### Properties of crystals of space group R-3m: density and elastic constant C11

In the following table, 11 crystals of space group R-3m are compared by their density and elastic constant C11, as calculated with MACE-MPA-0 in MACE 0.3.16.

| crystal | density (g/cm³) | C11 (GPa) |
|---|---|---|
| TaNbCo4 | 11.048 | 344 |
| Hf2V3N5 | 9.699 | 388 |
| Bi | 9.387 | 50 |
| Al2Tl2CoAu | 9.263 | 86 |
| Pb2SeS | 7.595 | 75 |
| Nb3Al | 7.206 | 272 |
| Mg5Hg2O7 | 6.803 | 231 |
| In2SbP | 6.362 | 86 |
| NbAlN2 | 6.301 | 461 |
| ScNbC2 | 5.616 | 395 |
| Sn2SO3 | 5.142 | 106 |

Values of the density extend from 11.048 g/cm³ in the case of TaNbCo4 to 5.142 g/cm³ in the case of Sn2SO3. The elastic constant C11 and the density of these crystals show no evident connection. Hf2V3N5 and ScNbC2 have nearly the same elastic constant C11 (388 GPa and 395 GPa), but their density differs clearly: 9.699 g/cm³ against 5.616 g/cm³.